### Density, volume per atom, band gap and formation energy in a set of crystals that contain barium

I calculated the density, volume per atom, band gap and formation energy of 12 crystals that contain barium with r2SCAN in the unnamed code and list the results in the table below.

| crystal | density (g/cm³) | volume per atom (Å³) | band gap (eV) | formation energy (eV/atom) |
|---|---|---|---|---|
| Ba2NbFeO6 (Fm-3m) | 6.453 | 13.37 | 1.07 | −2.8501 |
| BaSrHfNbO6 (F-43m) | 7.092 | 13.87 | 0.00 | −3.3314 |
| BaSrTiSnO6 (F-43m) | 6.210 | 13.04 | 3.49 | −2.9423 |
| Ba2TaBiO6 (Pmm2) | 7.149 | 17.67 | 2.20 | −2.6426 |
| Ba2GaOsO6 (Fm-3m) | 8.176 | 12.81 | 0.79 | −2.2484 |
| BaWO4 (I4_1/a) | 6.332 | 16.83 | 5.25 | −2.8761 |
| Ba2SrCaAg4Bi4 (C2/m) | 7.475 | 30.91 | 0.00 | −0.7338 |
| BaSe3 (P4/mbm) | 5.684 | 27.33 | 1.12 | −1.1437 |
| Ba3HfPb2O9 (P4/mmm) | 8.289 | 15.34 | 0.00 | −2.4821 |
| BaGa2O4 (P6_322) | 5.075 | 15.93 | 3.72 | −2.4259 |
| BaZrAl2O6 (P4/mmm) | 6.001 | 10.47 | 2.12 | −3.1573 |
| Ba4PbO5 (I4/m) | 6.769 | 20.52 | 2.50 | −2.4314 |

As a rule, though not without exceptions, the crystals with a higher density are those whose band gap is smaller. Compare Ba2TaBiO6 and Ba2NbFeO6. The density of Ba2TaBiO6 is higher (7.149 g/cm³ against 6.453 g/cm³), but its band gap is larger (2.20 eV against 1.07 eV), contrary to the tendency. At the upper end of the density values lies Ba3HfPb2O9 with 8.289 g/cm³. At the lower end lies BaGa2O4 with 5.075 g/cm³. BaSrHfNbO6 and Ba2TaBiO6 have nearly the same density (7.092 g/cm³ and 7.149 g/cm³) but clearly different band gaps (0.00 eV and 2.20 eV).